## Crystals that contain zinc: mean nearest-neighbour distance and Young's modulus

The table lists the mean nearest-neighbour distance and Young's modulus of 13 crystals that contain zinc. All values were calculated with PBEsol in GPAW.

| crystal | structure | mean nearest-neighbour distance (Å) | Young's modulus (GPa) |
|---|---|---|---|
| ZnCdHg2Te4 | I-42m | 2.70 | 41.23 |
| ZnO | wurtzite | 1.97 | 110.09 |
| CsRbZn2Br6 | P-6m2 | 2.82 | 12.68 |
| ZnCdSn2As4 | I-4 | 2.52 | 72.15 |
| Zn2Si2As3P | C2 | 2.33 | 117.41 |
| Zn4Te3Se | P-43m | 2.53 | 65.22 |
| NaZnP | half-Heusler | 2.62 | 54.80 |
| MgSc4ZnS8 | F-43m | 2.43 | 76.72 |
| YZn | R-3m | 2.99 | 63.45 |
| ZnCdTe2 | I-42d | 2.67 | 49.82 |
| Lu2ZnS4 | spinel | 2.44 | 85.54 |
| Zn3CdSe4 | P-43m | 2.47 | 64.57 |
| ZnS | rock salt | 2.51 | 131.88 |

As a rule, a higher Young's modulus goes with a smaller mean nearest-neighbour distance in this table. An exception is ZnS. Its Young's modulus of 131.88 GPa is higher than the 76.72 GPa of MgSc4ZnS8. Its mean nearest-neighbour distance of 2.51 Å is larger than the 2.43 Å of MgSc4ZnS8. The highest Young's modulus in the table belongs to ZnS, at 131.88 GPa. The lowest belongs to CsRbZn2Br6, at 12.68 GPa. The mean Young's modulus is 98.05 GPa for the 3 crystals that contain sulfur. It is 65.14 GPa for the others.